## Volume per atom, elastic constant C11 and elastic constant C12 of crystals that contain gold

We ran PET-OMAD-S calculations in UPET 0.3.1 for 12 crystals that contain gold. The table shows the resulting volume per atom, elastic constant C11 and elastic constant C12.

\begin{tabular}{lrrrr}
\hline
crystal & structure & volume per atom (Å³) & C11 (GPa) & C12 (GPa) \\
\hline
ZrAu2 & I4/mmm & 18.21 & 166.3 & 157 \\
MgAu3 & Cu3Au type & 16.79 & 161.7 & 113 \\
Cu2AuPdSn2 & I4mm & 16.97 & 143.8 & 94 \\
Au4NCl & I-4m2 & 17.69 & 107.2 & 132 \\
MgAu & CsCl type & 17.23 & 104.0 & 76 \\
NaAu4Sb2 & R-3m & 21.69 & 102.5 & 75 \\
InAuPd & half-Heusler & 20.26 & 100.5 & 117 \\
Au3Pb & Cu3Au type & 19.60 & 100.3 & 106 \\
CuAg3Au2Sn6 & R-3 & 21.85 & 94.7 & 70 \\
In7CuAu4 & P-43m & 22.32 & 88.5 & 65 \\
In3Au2Sb & R3m & 23.94 & 81.9 & 69 \\
Au2Se & Pn-3m & 27.69 & 74.7 & 68 \\
\hline
\end{tabular}

A higher elastic constant C11 mostly goes with a higher elastic constant C12 here. Compare Cu2AuPdSn2 (elastic constant C11 143.8 GPa, elastic constant C12 94 GPa) with InAuPd (elastic constant C11 100.5 GPa, elastic constant C12 117 GPa). Here the crystal with the higher elastic constant C11 has the lower elastic constant C12. MgAu3 and Au4NCl are another exception. MgAu3 has the higher elastic constant C11, with 161.7 GPa against 107.2 GPa. Yet its elastic constant C12 is lower, with 113 GPa against 132 GPa.